The workflow computed density and mean nearest-neighbour distance for 8 crystals that contain sulfur. It used PET-OMat-S as the method and UPET as the program. The results are collected in the following table. Unlike the other values, the mean atomic mass requires no calculation. The formula determines it.

```
crystal              density (g/cm³)  mean atomic mass (u)  mean nearest-neighbour distance (Å)
Nb2S5 (C2)                     3.072                 49.44                                 2.30
NaLaS2 (R-3m)                  3.637                 56.51                                 2.93
Cd3CoSe2S2 (Amm2)              4.983                 77.28                                 2.47
Ga2AgAsSeS (C222_1)            5.001                 72.21                                 2.44
Sn4Se3S (Pm-3m)                5.699                 92.98                                 3.00
Zn4Se3S (Pm-3m)                5.849                 66.31                                 2.66
Au2GeS3 (Imm2)                 6.882                 93.79                                 2.35
Hg8Se3S5 (P3m1)                7.317                125.12                                 2.62
```

The density ranges from 3.072 g/cm³ for Nb2S5 to 7.317 g/cm³ for Hg8Se3S5. Sorting by density gives a rough picture of the mean atomic mass. Crystals with a higher density mostly also have a higher mean atomic mass. Zn4Se3S and Cd3CoSe2S2 are an example of an exception. Although the density of Zn4Se3S is higher, at 5.849 g/cm³ against 4.983 g/cm³, its mean atomic mass is lower, at 66.31 u against 77.28 u. Cd3CoSe2S2 has the heavier atoms of the two, yet it is less dense than Zn4Se3S. The reason is that its atoms take up more room. Its volume per atom is 25.750 Å³, against 18.826 Å³ for Zn4Se3S. Of the crystals in the table, 5 contain selenium. Their mean density is 5.770 g/cm³. For the rest the mean is 4.530 g/cm³.